I ran PET-MAD-S 1.6+D3(BJ) calculations in UPET on 15 crystals that contain platinum, and the table below collects their density, Poisson's ratio, Young's modulus and maximum zone-centre phonon frequency without LO shift.

| crystal | structure | density (g/cm³) | Poisson's ratio | Young's modulus (GPa) | max. phonon at Γ, no LO shift (cm⁻¹) |
|---|---|---|---|---|---|
| Rb4TiPtH12 | P-3m1 | 3.61 | 0.1781 | 34.26 | 2163.6 |
| TiPtS4 | P2/m | 5.40 | 0.2417 | 60.74 | 360.2 |
| ZrPtS4 | P2/m | 5.53 | 0.2350 | 60.54 | 338.2 |
| PtSn3Se2S6 | Cm | 5.53 | 0.2544 | 61.42 | 350.0 |
| ZrPtSe2S2 | Pm | 6.35 | 0.2530 | 52.83 | 350.9 |
| ZrPtSn2Se8 | P2/m | 6.36 | 0.2830 | 44.04 | 238.3 |
| PtSnSe2S2 | Pm | 6.69 | 0.2486 | 65.58 | 311.2 |
| HfPtS4 | C2/m | 6.74 | 0.2414 | 62.09 | 344.1 |
| HfPtS4 | P2/m | 6.76 | 0.2431 | 61.00 | 339.4 |
| PdPt3S8 | R-3m | 6.93 | 0.3003 | 70.89 | 353.1 |
| TiPt2Se4S2 | Cm | 7.25 | 0.2639 | 56.19 | 350.0 |
| Pt2SnSe4S2 | C2 | 7.32 | 0.2704 | 57.02 | 307.6 |
| HfPtSe4 | C2/m | 8.12 | 0.2797 | 41.37 | 227.2 |
| Tl2Pt4Bi3I3 | Cm | 10.69 | 0.3142 | 32.85 | 153.5 |
| HfPtGe | half-Heusler | 13.08 | 0.3469 | 150.02 | 194.7 |

- For density, the range runs from 3.61 g/cm³ for Rb4TiPtH12 up to 13.08 g/cm³ for HfPtGe.
- The Poisson's ratio and the density tend to rise together in this table.
- Compare PtSn3Se2S6 with HfPtS4 (C2/m): PtSn3Se2S6 has the higher Poisson's ratio (0.2544 versus 0.2414), but a density (5.53 g/cm³) that is lower than that of HfPtS4 (C2/m) (6.74 g/cm³).
- Averaged over the 4 crystals that contain hafnium, the density is 8.68 g/cm³, against 6.51 g/cm³ for the rest.
- Down the group, the density grows step by step: TiPtS4 5.40 g/cm³, ZrPtS4 5.53 g/cm³, HfPtS4 (P2/m) 6.76 g/cm³.